For 9 point defects in crystals that contain potassium we calculated the maximum gap near the Fermi level, maximum shift of a host atom and defect formation energy with r2SCAN, using VASP 6.6.1. The results are collected in the table below.

| crystal | crystal structure | defect | max. gap near the Fermi level (eV) | max. shift of a host atom (Å) | defect formation energy (eV) |
|---|---|---|---|---|---|
| K4Br2O | I4/mmm | K interstitial, cell of 36 atoms | 1.268 | 0.658 | 1.404 |
| KPt2S3 | R-3m | K vacancy, cell of 23 atoms | 1.371 | 0.064 | 3.277 |
| KH2N | P2_1/m | N interstitial, cell of 33 atoms | 1.811 | 1.039 | 1.575 |
| KLaTi2O6 | P4/mmm | Li interstitial, cell of 41 atoms | 2.433 | 0.349 | 0.693 |
| KBr | CsCl type | H interstitial, cell of 33 atoms | 2.454 | 0.261 | 2.501 |
| K2TaNbO6 | Fm-3m | K vacancy, cell of 39 atoms | 2.486 | 0.152 | 4.839 |
| K2Te | antifluorite | K vacancy, cell of 23 atoms | 2.527 | 0.124 | 3.028 |
| K3TaO8 | I-42m | K vacancy (4-fold site), cell of 23 atoms | 3.814 | 0.103 | 4.643 |
| CsK3IBr3 | Pm-3m | Cs vacancy, cell of 31 atoms | 4.745 | 0.066 | 5.300 |

Sorting by defect formation energy and by maximum shift of a host atom gives broadly opposite orders, since crystals with a higher defect formation energy tend to have a smaller maximum shift of a host atom. When the N interstitial in KH2N and the Li interstitial in KLaTi2O6 are compared, the tendency is reversed: the N interstitial in KH2N has the higher defect formation energy, 1.575 eV against 0.693 eV, yet its maximum shift of a host atom is larger, 1.039 Å against 0.349 Å.